The table lists lattice parameter b, formation energy and lattice parameter a for 16 crystals of space group Immm that contain carbon. We compute all values with SevenNet-0 in SevenNet.

```
crystal    b (Å)  formation energy (eV/atom)  a (Å)
Sc3CoC4     4.33                      -0.537   3.46
Zr2HfC3     4.70                      -0.906   3.32
Zr3CN2      4.65                      -1.473   3.30
Hf3C2N      4.61                      -1.314   3.27
Hf2TiC3     4.57                      -0.925   3.23
Zr2Nb3CN4   4.52                      -1.133   3.23
Hf2Nb3CN4   4.49                      -1.176   3.18
TaNb2C3     4.50                      -0.569   3.18
Ta2NbC3     4.49                      -0.608   3.17
HfTi2C3     4.46                      -0.901   3.16
TiNb2C3     4.45                      -0.682   3.15
Ta2VC3      4.38                      -0.554   3.12
Ta2CrC3     4.41                      -0.326   3.11
Ti2NbC3     4.39                      -0.825   3.11
Ti2Nb3CN4   4.40                      -1.173   3.08
Ti5CN4      4.27                      -1.635   3.02
```

We see a general tendency for a larger lattice parameter a to go with a larger lattice parameter b. Compare Sc3CoC4 with Ta2NbC3: the lattice parameter a of Sc3CoC4 is larger (3.46 Å against 3.17 Å), and still its lattice parameter b is smaller, at 4.33 Å against 4.49 Å. For the 3 entries that contain zirconium, the mean lattice parameter a comes to 3.28 Å. The other entries give 3.17 Å.